We start from a table of 13 crystals of space group P3m1. For each one it gives the maximum zone-centre phonon frequency without LO shift and formation energy, as calculated with PET-MAD-S 1.6 in UPET.

| crystal | max. phonon at Γ, no LO shift (cm⁻¹) | formation energy (eV/atom) |
|---|---|---|
| ZnCdTe2 | 174.42 | -0.563 |
| MgGeSe2 | 228.46 | -0.680 |
| CaPb2SbP | 240.47 | -0.535 |
| GaInAs2 | 242.43 | -0.373 |
| Na3Li3Sb2 | 313.72 | -0.610 |
| ZrSiGe2 | 354.44 | 0.293 |
| SiGe7 | 388.71 | 0.012 |
| TiNbSi | 405.06 | -0.120 |
| In2AsN | 538.72 | -0.012 |
| Ga2InSbN2 | 643.82 | -0.310 |
| GaBSbP | 673.57 | -0.106 |
| B2SbAs | 691.60 | 0.174 |
| AlIn4SbN6 | 747.79 | -0.104 |

The formation energy ranges from -0.680 eV/atom for MgGeSe2 up to 0.293 eV/atom for ZrSiGe2. On the whole, a higher maximum zone-centre phonon frequency without LO shift goes with a higher formation energy in this table.

Not every pair follows this. Although GaBSbP has a higher maximum zone-centre phonon frequency without LO shift than ZrSiGe2 (673.57 cm⁻¹ against 354.44 cm⁻¹), its formation energy is lower (-0.106 eV/atom against 0.293 eV/atom). Averaged over the 3 crystals that contain silicon, the formation energy is 0.062 eV/atom, against -0.312 eV/atom for the remaining crystals.